Computed density, volume per atom and band gap of crystals that contain oxygen

The table lists the density, volume per atom and band gap of 12 crystals that contain oxygen, calculated with PW91 in SIESTA.

| crystal | density (g/cm³) | volume per atom (Å³) | band gap (eV) |
|---|---|---|---|
| SiO2 (P3_221) | 2.60 | 12.8 | 5.8 |
| Li2GeO3 (Cmc2_1) | 3.33 | 11.2 | 3.3 |
| ZnSiO3 (C2/m) | 4.79 | 9.8 | 2.8 |
| TaNbO5 (Pmc2_1) | 4.84 | 17.4 | 2.6 |
| V2Cd2O7 (C2/m) | 4.59 | 14.4 | 2.4 |
| BaLa2TiO6 (R32) | 5.09 | 18.2 | 2.3 |
| BaTiO3 (P4mm) | 5.82 | 13.3 | 1.8 |
| Sr2ZrNbO6 (P4/mmm) | 5.40 | 14.0 | 0.0 |
| Sr3CdFe2O6 (C2/m) | 5.56 | 14.5 | 0.0 |
| AlCuO2 (R3m) | 4.42 | 11.5 | 0.0 |
| RhIrO4 (Cmmm) | 9.21 | 10.8 | 0.0 |
| Sr2MnFeO6 (P4/mmm) | 5.52 | 11.5 | 0.0 |

Splitting the table, the 3 crystals that contain strontium give a mean band gap of 0.0 eV, the remaining ones 2.3 eV. In general, where the band gap is larger, the density is lower. One exception is BaLa2TiO6 compared with AlCuO2. Its band gap is larger (2.3 eV against 0.0 eV), while its density is higher (5.09 g/cm³ against 4.42 g/cm³). The densities here are likely slightly low, because PW91 usually gives volumes slightly larger than measured ones.